In this section we compare 13 crystals that contain titanium. With PBE in ABINIT, we calculate their density, band gap and volume per atom, which the table lists.

```
crystal	structure	density (g/cm³)	band gap (eV)	volume per atom (Å³)
Hf2TiCN2	P3m1	10.85	0.000	11.4
TiCu2Ag	Heusler	8.12	0.000	14.5
TiMo	CsCl type	7.51	0.000	15.9
TiGa2Ag	Heusler	7.30	0.000	16.8
Sr2HfTiO6	Fm-3m	6.29	2.555	13.1
ZrTi	WC type	5.63	0.000	20.5
TiGeO4	Cmmm	5.02	1.252	10.2
TiGeO3	Amm2	4.43	2.126	12.6
TiGeO3	P4mm	4.22	1.782	13.2
TiO2	rutile	4.15	1.894	10.6
TiAl	WC type	3.72	0.000	16.7
TiSi2O6	C2	2.40	4.181	15.3
TiSiO4	P-6m2	1.86	3.880	20.8
```

If we split the table, the 7 crystals that contain oxygen reach a mean band gap of 2.524 eV, and the rest reach 0.000 eV. Most crystals follow one pattern here: the higher the density, the smaller the band gap. Sr2HfTiO6 does not follow this trend. Its density is higher than that of TiAl (6.29 g/cm³ against 3.72 g/cm³), but its band gap is larger (2.555 eV against 0.000 eV).